**Computed densities for crystals of two elements**

Calculations with r2SCAN in the unnamed plane-wave code supply the densities of 15 crystals of two elements, which the following table sets side by side. Unlike the other columns, the mean atomic mass needs no calculation beyond the formula itself.

| crystal | mean atomic mass (u) | density (g/cm³) |
|---|---|---|
| BAs (P-6m2) | 42.9 | 3.63 |
| HgTe (P1) | 164.1 | 8.36 |
| LaH3 (R-3m) | 35.5 | 5.45 |
| Ca2C (antifluorite) | 30.7 | 2.50 |
| YCu (CsCl type) | 76.2 | 6.10 |
| ZnO (rock salt) | 40.7 | 6.96 |
| CaPb (P4/mmm) | 123.6 | 6.98 |
| ScH (I4/mmm) | 23.0 | 3.23 |
| TaAs (I4_1md) | 127.9 | 12.25 |
| MgC2 (P4_2/mnm) | 16.1 | 2.10 |
| HgTe (P3_121) | 164.1 | 8.31 |
| GaSi2 (cubic Laves) | 42.0 | 4.33 |
| ZnBr2 (fluorite) | 75.1 | 4.99 |
| ZnO2 (Pa-3) | 32.5 | 5.59 |
| InSb (zinc blende) | 118.3 | 5.58 |

TaAs has the highest density in the table, 12.25 g/cm³, while MgC2 has the lowest, 2.10 g/cm³. Crystals with a higher density mostly have a higher mean atomic mass as well. The trend does not hold for ZnO2 and BAs. The density of ZnO2 (5.59 g/cm³) exceeds that of BAs (3.63 g/cm³), while the mean atomic mass of ZnO2 (32.5 u) is lower than the 42.9 u of BAs. BAs has the heavier atoms, yet it is the less dense of the two. The reason is that its atoms take up more room, with a volume per atom of 19.6 Å³ against 9.6 Å³ for ZnO2, and density is mean atomic mass divided by volume per atom. ZnO likewise defies the tendency when set against ZnBr2. Its density reaches 6.96 g/cm³, while ZnBr2 stops at 4.99 g/cm³. Yet the mean atomic mass of ZnO, 40.7 u, is lower than that of ZnBr2, 75.1 u. Although its atoms are heavier, ZnBr2 is less dense than ZnO. Density equals mean atomic mass over volume per atom, and each atom of ZnBr2 occupies 25.0 Å³, compared with 9.7 Å³ in ZnO. That extra room explains the difference. ZnO and CaPb have nearly the same density, 6.96 g/cm³ and 6.98 g/cm³, but clearly different mean atomic masses, 40.7 u and 123.6 u.